## Results for crystals that contain arsenic: minimum optical phonon frequency and bulk modulus

The values in the table come from PBEsol calculations in VASP 6.6.1 and give the minimum optical phonon frequency and bulk modulus of 8 crystals that contain arsenic.

```
crystal,structure,min. optical phonon at Γ (cm⁻¹),bulk modulus (GPa)
KMg4As2P,P4/mmm,48,29.1
Cs2AgAsCl6,P4/mmm,-80,29.9
Na2MgZnAs2,P-4m2,99,39.1
AlGa2InBi2As2,Pm,28,50.4
RbMg4ScAs4,P2/m,38,51.2
Al2In2BiAs3,Amm2,22,55.2
GaIn4As4P,I-4m2,40,59.8
Al3InAs4,Pm,44,67.7
```

Across the table, the bulk modulus gives no clear indication of the minimum optical phonon frequency. Splitting the table, we find a mean minimum optical phonon frequency of 62 cm⁻¹ for the 3 crystals that contain magnesium and of 11 cm⁻¹ for the rest. The minimum optical phonon frequency is highest for Na2MgZnAs2, at 99 cm⁻¹, and lowest for Cs2AgAsCl6, at -80 cm⁻¹.

We give imaginary frequencies with a negative sign in the table. A structure with such a frequency is not stable in the form shown.